For 9 crystals of space group R-3m, the table gives the density of states near the Fermi level, formation energy and Fermi velocity that PBE calculations in ABINIT yield. The mean atomic mass in the table follows from the formula rather than from the calculations.

\begin{tabular}{lrrrr}
\hline
crystal & DOS within 0.2 eV of the Fermi level (states/eV per atom) & formation energy (eV/atom) & mean atomic mass (u) & mean Fermi velocity (×10⁵ m/s) \\
\hline
GaBi & 0.6 & 0.143 & 139.4 & 11.0 \\
RuMo & 1.1 & 0.127 & 98.5 & 5.4 \\
AuPd3 & 1.6 & -0.011 & 129.1 & 2.6 \\
AgAu & 0.3 & -0.030 & 152.4 & 12.9 \\
TaAl & 0.6 & -0.072 & 104.0 & 4.7 \\
Ti2Ge & 0.6 & -0.132 & 56.1 & 1.9 \\
ZrNbC2 & 0.3 & -0.794 & 52.0 & 6.3 \\
CaZrSb2 & 0.2 & -0.811 & 93.7 & 5.8 \\
CaZrAs2 & 0.2 & -1.192 & 70.3 & 5.8 \\
\hline
\end{tabular}

Crystals with a higher density of states near the Fermi level mostly have a higher formation energy as well. AuPd3 runs against this tendency: its density of states near the Fermi level is higher than that of GaBi (1.6 states/eV per atom against 0.6 states/eV per atom), yet its formation energy is lower (−0.011 eV/atom against 0.143 eV/atom). Splitting the table, we find a mean formation energy of −0.932 eV/atom for the 3 crystals that contain zirconium and of 0.004 eV/atom for all others. The formation energy ranges from −1.192 eV/atom for CaZrAs2 to 0.143 eV/atom for GaBi.